Listed here are 10 crystals of space group Cm with their formation energy, longitudinal speed of sound, transverse speed of sound and band gap. These are calculated values, obtained with PBEsol in the unnamed code, not measurements.

\begin{tabular}{lrrrr}
\hline
crystal & formation energy (eV/atom) & longitudinal speed of sound (km/s) & transverse speed of sound (km/s) & band gap (eV) \\
\hline
TaW2CN2 & -0.66 & 6.8 & 4.0 & 0.00 \\
Al4In2Sb4AsP & -0.12 & 4.4 & 2.4 & 0.00 \\
ZnInCuSe3 & -0.48 & 4.1 & 2.1 & 0.00 \\
Zr4SiGe7 & -0.70 & 5.7 & 3.4 & 0.00 \\
Mg2ZnCd3O6 & -1.59 & 5.2 & 2.2 & 0.36 \\
Al2B4Sb2As3P & 0.08 & 6.4 & 3.9 & 0.39 \\
In4Te5O & -0.37 & 2.5 & 1.4 & 0.51 \\
MgZn3Se4 & -0.79 & 4.3 & 2.2 & 1.45 \\
HfTiPb2N4 & -0.69 & 3.9 & 2.0 & 1.96 \\
WSnO5 & -1.85 & 5.5 & 3.0 & 2.08 \\
\hline
\end{tabular}

- The longitudinal speed of sound and the transverse speed of sound tend to go together here. Where the longitudinal speed of sound is higher, the transverse speed of sound is mostly higher as well.
- Mg2ZnCd3O6 and Al4In2Sb4AsP show an exception. The longitudinal speed of sound is higher for Mg2ZnCd3O6 (5.2 km/s, against 4.4 km/s for Al4In2Sb4AsP), yet the transverse speed of sound of Mg2ZnCd3O6 is lower: 2.2 km/s against 2.4 km/s.
- A mean transverse speed of sound of 2.0 km/s is found for the 3 crystals that contain indium, against 3.0 km/s for all other crystals in the table.
- The transverse speed of sound ranges from 1.4 km/s for In4Te5O to 4.0 km/s for TaW2CN2.

Calculations of this kind do not show whether all of these crystals can be made. Some of them exist only on paper.